For 7 films that contain oxygen, electron affinity and maximum atomic spin moment were computed with HSE06, using the unnamed code, and are collected below.

| crystal | crystal structure | film | electron affinity (eV) | max. spin moment of an atom (μB) |
|---|---|---|---|---|
| Ba2CuP2O8(001) | C2/m | 19.8 Å | 3.076 | 0.771 |
| MgVO3(110) | Cmcm | 14.0 Å | 2.224 | 0.784 |
| CuWO4(010) | P2/c | 5.5 Å | 5.492 | 0.786 |
| MoO2(111) | fluorite | 8.5 Å | 3.751 | 1.423 |
| NiWO4(010) | P2/c | 16.9 Å | 5.527 | 1.758 |
| Mg4VO5(001) | I4/m | 4.2 Å | 1.502 | 2.408 |
| CoAs2O6(11-20) | P-31m | 9.6 Å | 4.827 | 2.732 |

At the top of the range sits NiWO4(010), with an electron affinity of 5.527 eV. Mg4VO5(001) is at the bottom with 1.502 eV. For this set, electron affinity shows no obvious dependence on maximum atomic spin moment. Although MgVO3(110) and CuWO4(010) hardly differ in maximum atomic spin moment (0.784 μB versus 0.786 μB), their electron affinity values, 2.224 eV and 5.492 eV, are clearly different.